Point defects in crystals that contain oxygen: density of states near the Fermi level and maximum atomic spin moment

The table covers 7 point defects in crystals that contain oxygen. Their density of states near the Fermi level and maximum atomic spin moment were obtained from calculations with r2SCAN in the unnamed code. The structures used here come from an earlier relaxation with PBE.

```
crystal,crystal structure,defect,DOS within 0.4 eV of the Fermi level (states/eV per atom),max. spin moment of an atom (μB)
FeCuSeO,P3m1,25% Cl,0.49,3.46
TiRuO4,Cmmm,"Ta-doped, cell of 24 atoms",0.35,1.05
LiCo2O4,P2/m,25% Fe,0.33,2.29
BaSrRu2O6,Imm2,"Ru vacancy, cell of 29 atoms",0.22,1.34
VInO3,R32,16.7% F,0.18,1.83
NbVO4,Pmma,"V vacancy, cell of 23 atoms",0.15,0.60
TiVO4,Pc,"Ti vacancy, cell of 35 atoms",0.14,0.69
```

Where the density of states near the Fermi level is higher, the maximum atomic spin moment is usually larger too. Ta-doped TiRuO4 has a higher density of states near the Fermi level than VInO3 with 16.7% F, 0.35 states/eV per atom against 0.18 states/eV per atom, but a smaller maximum atomic spin moment, 1.05 μB against 1.83 μB. This runs against the trend. In the table, the Ti vacancy in TiVO4 has the lowest density of states near the Fermi level, 0.14 states/eV per atom, and FeCuSeO with 25% Cl the highest, 0.49 states/eV per atom.